### Computed gap between filled and empty levels and maximum atomic spin moment for point defects in crystals that contain nitrogen

The table lists the gap between filled and empty levels and maximum atomic spin moment of 13 point defects in crystals that contain nitrogen. All values come from calculations with revTPSS in VASP. Before these calculations, a relaxation with r2SCAN fixed the crystal structures.

| crystal | crystal structure | defect | gap between filled and empty levels (eV) | max. spin moment of an atom (μB) |
|---|---|---|---|---|
| MgGeN2 | R-3m | Ag-doped, cell of 28 atoms | 0.0 | 0.25 |
| Ta3NbN4O4 | Cm | 25% C | 0.0 | 0.28 |
| ZnN2O6 | Pa-3 | Zn vacancy, cell of 35 atoms | 0.0 | 0.11 |
| Si3Ge2SnN8 | Pm | Ge vacancy (site 2 of 2), cell of 27 atoms | 0.0 | 0.89 |
| Mg2SiGeN4 | I-4 | Mg vacancy (site 2 of 2), cell of 39 atoms | 0.0 | 0.28 |
| Al3B4N7 | R3m | 4.76% C | 0.1 | 0.31 |
| Ti5SiN8 | I-4 | N interstitial, cell of 29 atoms | 0.2 | 0.21 |
| AlBN2 | P3m1 | Ge-doped, cell of 36 atoms | 0.2 | 0.19 |
| SiGe2Sn3N8 | Pm | 12.5% C | 0.3 | 0.38 |
| Al3Ga2InN6 | Cm | C-doped, cell of 36 atoms | 0.4 | 0.28 |
| AlN | wurtzite | Al vacancy, cell of 35 atoms | 0.5 | 0.43 |
| Si3Ge3N8 | P-6 | N-on-Ge antisite, cell of 28 atoms | 0.5 | 0.39 |
| Si2N2O | Cmc2_1 | Sb-doped, cell of 30 atoms | 0.6 | 0.22 |

The gap between filled and empty levels and the maximum atomic spin moment show no clear relation in this table.